Below are formation energy and mean nearest-neighbour distance of 10 crystals of space group Fmm2, calculated with LDA using CP2K 2026.2.

| crystal | formation energy (eV/atom) | mean nearest-neighbour distance (Å) |
|---|---|---|
| Cs2Ga2Br3Cl3 | −1.5922 | 2.714 |
| Si2Ge2Sn3Pb | 0.1554 | 2.527 |
| Al3GaAs2P2 | −0.5124 | 2.379 |
| AlGa3As2P2 | −0.4169 | 2.374 |
| Si3Ge | 0.1270 | 2.339 |
| Zn2AlAgS2O2 | −1.2988 | 2.018 |
| B8SbN7 | −0.6209 | 1.509 |
| AlB2N3 | −1.2120 | 1.485 |
| B8AsN7 | −0.9703 | 1.483 |
| B8PN7 | −1.1135 | 1.474 |

Across these crystals, knowing the mean nearest-neighbour distance says little about the formation energy. Of all entries, Cs2Ga2Br3Cl3 has the largest mean nearest-neighbour distance (2.714 Å) and B8PN7 the smallest (1.474 Å).